### Crystals of the Cu3Au type: elastic constant C44, volume per atom, Poisson's ratio and elastic constant C12

Below are the elastic constant C44, volume per atom, Poisson's ratio and elastic constant C12 of 10 crystals of the Cu3Au type. They were calculated, not measured. The method was PBEsol, and the program was VASP.

| crystal | C44 (GPa) | volume per atom (Å³) | Poisson's ratio | C12 (GPa) |
|---|---|---|---|---|
| AuSn3 | 16.3 | 23.65 | 0.4456 | 69 |
| MnAu3 | 35.1 | 16.48 | 0.4199 | 144 |
| NaHg3 | 11.1 | 23.25 | 0.3659 | 26 |
| LuTl3 | 21.6 | 25.03 | 0.3647 | 49 |
| AlFe3 | 139.7 | 11.65 | 0.3610 | 174 |
| Ni3Au | 110.6 | 12.05 | 0.3308 | 176 |
| AgRu3 | 144.0 | 14.11 | 0.3024 | 203 |
| CeSn3 | 48.9 | 24.92 | 0.2692 | 53 |
| Fe3Ni | 152.8 | 10.57 | 0.2691 | 146 |
| BaIn3 | 26.8 | 29.61 | 0.2378 | 24 |

The table shows a tendency. A larger volume per atom usually comes with a lower elastic constant C12. AgRu3 and Fe3Ni go against this tendency. AgRu3 has the larger volume per atom, 14.11 Å³ against 10.57 Å³. Yet its elastic constant C12 is higher, 203 GPa against 146 GPa.